Calculated maximum shift of a host atom, outward shift of the neighbours and defect formation energy of nitrogen vacancies

For each of 12 nitrogen vacancies, the table gives the maximum shift of a host atom, outward shift of the neighbours and defect formation energy as calculated with PBE in VASP.

| crystal | crystal structure | defect | max. shift of a host atom (Å) | mean outward shift of neighbours (Å) | defect formation energy (eV) |
|---|---|---|---|---|---|
| Na5C3N6 | Im-3m | N vacancy, cell of 27 atoms | 0.3 | -0.3 | -0.50 |
| Si5GeN8 | I-4 | N vacancy (next to 1 Ge and 2 Si), cell of 27 atoms | 0.3 | -0.1 | 3.96 |
| Al3Ga2InN6 | P3m1 | N vacancy (site 4 of 6), cell of 35 atoms | 0.2 | -0.1 | 2.87 |
| Si2GeN4 | Pm | N vacancy (site 3 of 8), cell of 27 atoms | 0.2 | -0.1 | 5.27 |
| ScAlN2 | P3m1 | N vacancy (site 7 of 8), cell of 47 atoms | 0.1 | -0.1 | 4.02 |
| GaN | wurtzite | N vacancy, +4.5% biaxial strain in the (0001) plane, cell of 35 atoms | 0.2 | 0.0 | 3.31 |
| AlN | zinc blende | N vacancy, cell of 31 atoms | 0.0 | 0.0 | 2.96 |
| Hf2TiCN2 | P3m1 | N vacancy (site 4 of 4), cell of 35 atoms | 0.1 | 0.0 | 3.23 |
| YScAlN3 | P3m1 | N vacancy (next to 3 Sc and 3 Y), cell of 23 atoms | 0.1 | 0.0 | 3.83 |
| YAlInN3 | P3m1 | N vacancy (next to 3 Al and 3 Y), cell of 23 atoms | 0.1 | 0.1 | 3.61 |
| YSc4N5 | C2/m | N vacancy (next to 4 Sc and 2 Y), cell of 29 atoms | 0.1 | 0.1 | 3.16 |
| AlIn3N4 | Pm | N vacancy (site 1 of 4), cell of 31 atoms | 0.4 | 0.1 | 2.35 |

Sorting by maximum shift of a host atom does not bring the values of defect formation energy into any recognizable order. The N vacancy in Si2GeN4 has the highest defect formation energy in the table, 5.27 eV. The lowest is that of the N vacancy in Na5C3N6, -0.50 eV. The defect energies given are for neutral defects, with atoms exchanged with the pure elements.